All values in the table were calculated with LDA using Quantum ESPRESSO 7.5. They cover the mean nearest-neighbour distance and band gap of 11 films that contain lanthanum.

```
crystal	crystal structure	film	mean nearest-neighbour distance (Å)	band gap (eV)
RbLaF4(11-20)	R-3m	4.2 Å	2.33	6.061
LaTaO4(001)	P2_1/c	7.6 Å	1.97	4.009
LaYSc2O6(010)	Cm	6.8 Å	2.03	2.712
LaYO3(010)	P2_1/m	5.6 Å	2.19	2.478
LaSe(110)	rock salt	12.7 Å	2.94	0.000
NaLa2Tl3(110)	–	8 Å, La at the surface	3.24	0.000
LaSi(001)	Pnma	5.9 Å	2.68	0.000
LaAlGe(110)	I4_1md	6.0 Å	2.64	0.000
Ba3La2Si10(11-20)	–	10 Å, La at the surface	2.68	0.000
LaY(0001)	–	12 Å, Y at the surface	3.38	0.000
LaY2(0001)	–	9 Å, Y at the surface	3.44	0.000
```

Band gap and mean nearest-neighbour distance mostly move in opposite directions in this set. The trend does not hold for RbLaF4(11-20) compared with LaYSc2O6(010). With a band gap of 6.061 eV against 2.712 eV, RbLaF4(11-20) still has the larger mean nearest-neighbour distance, 2.33 Å against 2.03 Å. The largest mean nearest-neighbour distance belongs to LaY2(0001) and the smallest mean nearest-neighbour distance to LaTaO4(001).